# Crystals that contain silicon: volume per atom and formation energy

The 14 crystals that contain silicon in the table below were treated with PET-MAD-S 1.6 in UPET, and their calculated volume per atom and formation energy are listed. Calculations of this kind do not show whether all of these crystals can be made, and some of them exist only on paper.

```
crystal,structure,volume per atom (Å³),formation energy (eV/atom)
Si5GeSn2,P3m1,23.587,0.16
Si5Pb3,C222,22.139,0.42
SiGe,R3m,21.396,0.01
ZrTiSiGe,P2_1/m,16.840,-0.80
ZrTa2MoSi2,Fmm2,16.304,-0.57
HfTi2NbSi4,Pmm2,15.741,-0.46
Ti3VWSi3,P6_322,14.677,-0.73
PdIrSi2,Pmn2_1,14.406,-0.66
Ta2SiC,Pmmn,13.806,-0.44
SrSiN2,Cmce,13.736,-1.42
W2MoSi6,C2/m,13.316,-0.37
ZrSi4GeN8,Pm,11.788,-1.07
Si3Ge3N8,Pm,11.308,-0.74
Si3N4,P31c,10.434,-1.30
```

The highest formation energy in the table is that of Si5Pb3 (0.42 eV/atom), and the lowest is that of SrSiN2 (−1.42 eV/atom). In general, the formation energy tends to be higher where the volume per atom is larger. The comparison of ZrTiSiGe with W2MoSi6 runs counter to this trend. Although ZrTiSiGe has the larger volume per atom of the two (16.840 Å³ against 13.316 Å³), its formation energy is lower (−0.80 eV/atom against −0.37 eV/atom).